Calculated values (r2SCAN, VASP) of the maximum atomic spin moments are listed for 8 crystals of three elements. Structural relaxation was done separately, with PBE. The mean atomic mass follows directly from the formula and was not calculated.

| crystal | structure | max. spin moment of an atom (μB) | mean atomic mass (u) |
|---|---|---|---|
| GdInAu | P-62m | 6.84 | 156.35 |
| Fe9NiPt2 | P4/mmm | 3.08 | 79.29 |
| AgPtRu4 | P4/mmm | 1.18 | 117.87 |
| Cr2GaCo | Heusler | 2.81 | 58.16 |
| Co2Cu4Ag | C2/m | 1.96 | 68.56 |
| NiPt2Rh | P3m1 | 1.14 | 137.94 |
| MnCdTe2 | Pmmm | 4.37 | 105.64 |
| GaCoW2 | Heusler | 1.79 | 124.08 |

Maximum atomic spin moment: maximum 6.84 μB (GdInAu), minimum 1.14 μB (NiPt2Rh). In this table, mean atomic mass and maximum atomic spin moment show no clear relation. Of the crystals, 3 contain platinum. Their mean maximum atomic spin moment is 1.80 μB, against 3.55 μB for the others.